# Films with (010) faces: ionisation energy and band gap

The following table holds calculated values. It gives the ionisation energy and band gap for 15 films with (010) faces. The calculations used PBE0@PBE in GPAW. The crystal structures had been relaxed beforehand with a different method, LDA.

```
crystal          crystal structure    film  ionisation energy (eV)  band gap (eV)
SrLiSb(010)                   Pnma   4.7 Å                    3.92            1.9
ZrO2(010)                   P2_1/c   7.8 Å                    5.13            4.2
Li2TaNbN4(010)                C2/m   7.6 Å                    5.31            2.4
Al3Sb2As(010)                 Imm2   6.3 Å                    5.82            1.3
Al3GaSbAs3(010)                 Cm   8.1 Å                    5.82            2.2
ZnCd2Te2Se(010)               Imm2   8.7 Å                    6.00            2.7
Ga3AlAs4(010)                   Cm   4.0 Å                    6.33            3.2
ZnCdHgS3(010)                 Imm2   4.0 Å                    6.64            3.5
GeSe2(010)                    Fdd2   9.7 Å                    6.85            3.1
Ta2O5(010)                    Cmmm  19.4 Å                    7.18            3.5
MgZn2S3(010)                    Cc  17.2 Å                    7.23            4.6
Si2GeN4(010)                P2_1/m   5.9 Å                    7.38            3.7
Ga2S3(010)                      Cc   6.3 Å                    7.47            3.8
SnSiO4(010)                   Cmmm   9.6 Å                    8.64            4.0
YTaO4(010)                    P2/c   5.4 Å                    9.26            7.5
```

No crystal in the table has a band gap above that of YTaO4(010), which is 7.5 eV. None has a band gap below that of Al3Sb2As(010), which is 1.3 eV. As a rule, a larger band gap goes with a higher ionisation energy in this table. Compare ZrO2(010) with GeSe2(010). The band gap is larger for ZrO2(010) (4.2 eV against 3.1 eV). The ionisation energy is lower for ZrO2(010) (5.13 eV against 6.85 eV). This runs against the tendency. 3 crystals in the table contain antimony. Their mean band gap is 1.8 eV. The mean for the other crystals is 3.9 eV.